This table covers 16 crystals that contain indium. It gives their transverse speed of sound and formation energy, calculated with PET-MAD-S 1.6. The program was UPET 0.3.1.

| crystal | transverse speed of sound (km/s) | formation energy (eV/atom) |
|---|---|---|
| Al2InF9 (P-3m1) | 4.1 | -3.50 |
| Al2Ga3InAs2N4 (P1) | 3.6 | -0.55 |
| YAl3In4N8 (Cm) | 3.4 | -0.81 |
| Y3Al2InN6 (P3m1) | 3.1 | -1.26 |
| AlIn5P6 (P3m1) | 2.7 | -0.41 |
| Al2In4SbP5 (Cm) | 2.7 | -0.38 |
| Ga3In2SbAs4 (R3m) | 2.4 | -0.32 |
| AlGaIn2Sb2As2 (Pmm2) | 2.3 | -0.31 |
| GaInSb2 (P3m1) | 2.1 | -0.20 |
| In3Sb2P (I-4m2) | 2.1 | -0.24 |
| GaIn2Sb3 (P3m1) | 2.0 | -0.22 |
| In4Sb3P (P-43m) | 2.0 | -0.24 |
| BaIn2AgIr (I4mm) | 1.5 | -0.34 |
| InTe (rock salt) | 1.5 | -0.41 |
| In2AuSn2Sb (R3m) | 1.3 | -0.02 |
| InAu2Sb3 (Imm2) | 1.2 | -0.01 |

The formation energy is highest for InAu2Sb3, -0.01 eV/atom, and lowest for Al2InF9, -3.50 eV/atom. The transverse speed of sound and the formation energy tend to move in opposite directions. A higher transverse speed of sound usually comes with a lower formation energy. Compare AlGaIn2Sb2As2 and InTe. The transverse speed of sound of AlGaIn2Sb2As2 is higher: 2.3 km/s against 1.5 km/s. But its formation energy is higher: -0.31 eV/atom against -0.41 eV/atom. GaInSb2 is also an exception. Its transverse speed of sound is higher than that of BaIn2AgIr, 2.1 km/s against 1.5 km/s. Yet its formation energy is higher: -0.20 eV/atom against -0.34 eV/atom. Of the crystals listed, 9 contain antimony. Mean formation energy: -0.22 eV/atom. Mean for the remainder: -1.04 eV/atom.